**Shear modulus and Debye temperature for a set of crystals that contain cobalt**

The table lists the shear modulus and Debye temperature of 13 crystals that contain cobalt, calculated with PET-OMat-S in UPET.

| crystal | shear modulus (GPa) | elastic Debye temperature (K) |
|---|---|---|
| MnCoB2 (Amm2) | 130 | 713 |
| Mn2CoNi (Pmmm) | 117 | 545 |
| Co2IrRu (P4/mmm) | 142 | 458 |
| Co2Ni4Pd (R-3m) | 90 | 454 |
| CoMoGe (P-62m) | 87 | 428 |
| CoMo3 (Pm-3n) | 97 | 427 |
| FeCo6Sb (P4/mmm) | 72 | 402 |
| TiAlCoIr (Pmmm) | 80 | 396 |
| NaCoF4 (Cmmm) | 25 | 382 |
| ZrHfCo4 (F-43m) | 71 | 367 |
| Nb4Co4NiRu (P4/mmm) | 51 | 332 |
| CoCu5AgPt (Pmm2) | 46 | 295 |
| CoAgPdPt (Pmmm) | 55 | 279 |

Of these, Co2IrRu has the highest shear modulus (142 GPa) and NaCoF4 the lowest shear modulus (25 GPa). As a tendency, the Debye temperature is higher where the shear modulus is higher. CoAgPdPt and NaCoF4 go against it. Although the shear modulus of CoAgPdPt (55 GPa) is higher than that of NaCoF4 (25 GPa), its Debye temperature (279 K) is lower than the 382 K of NaCoF4.

Whether all these crystals can be made is not shown by such calculations, and some of them exist only on paper.